Band gaps across crystals of space group R-3m

For 7 crystals of space group R-3m we calculated the band gaps with r2SCAN+D4 in VASP, and the table collects those values. One thing to keep in mind: the structures were relaxed beforehand with a different method, PBEsol. The mean atomic mass isn't something we calculated. It follows directly from the formula.

<table>
<tr><th>crystal</th><th>mean atomic mass (u)</th><th>band gap (eV)</th></tr>
<tr><td>MgZnO2</td><td>30.4</td><td>3.34</td></tr>
<tr><td>Sr2BrN</td><td>67.3</td><td>2.22</td></tr>
<tr><td>Sr2HN</td><td>47.6</td><td>2.12</td></tr>
<tr><td>AgBiS2</td><td>95.2</td><td>0.70</td></tr>
<tr><td>Sb</td><td>121.8</td><td>0.00</td></tr>
<tr><td>LiIn4F5</td><td>56.1</td><td>0.00</td></tr>
<tr><td>Al8C3N4</td><td>20.5</td><td>0.00</td></tr>
</table>

So here the band gap doesn't follow the mean atomic mass in any obvious way.